## Table of degree of spin polarisation near the Fermi level, net spin moment per atom and density of states near the Fermi level, crystals of space group P3m1

Calculation setup: LDA, code FLEUR. The table gives degree of spin polarisation near the Fermi level, net spin moment per atom and density of states near the Fermi level for 6 crystals of space group P3m1. The structures had been relaxed with rev-vdW-DF2 beforehand. Mean atomic mass is fixed by composition and is listed for reference, not as a result.

| crystal | mean atomic mass (u) | degree of spin polarisation (%) | net moment per atom (μB) | DOS within 0.2 eV of the Fermi level (states/eV per atom) |
|---|---|---|---|---|
| VGe2SbTe5 | 106.22 | 92.56 | 0.2 | 0.5 |
| CrSbCl | 69.74 | 65.43 | 1.2 | 0.9 |
| CrAsCl | 54.12 | 63.13 | 1.0 | 1.4 |
| PdReSe2S2 | 85.78 | 49.20 | 0.1 | 0.7 |
| VWSe2S2 | 76.14 | 14.15 | 0.1 | 0.5 |
| Ti2VSe4S2 | 58.52 | 6.55 | 0.1 | 0.4 |

Sorting by net spin moment per atom roughly sorts by density of states near the Fermi level as well, with a larger net spin moment per atom usually meaning a higher density of states near the Fermi level. VGe2SbTe5 goes against this: its net spin moment per atom is larger than that of PdReSe2S2 (0.2 μB against 0.1 μB), yet its density of states near the Fermi level is lower (0.5 states/eV per atom against 0.7 states/eV per atom). The 3 crystals that contain vanadium have a mean density of states near the Fermi level of 0.5 states/eV per atom, the rest a mean of 1.0 states/eV per atom.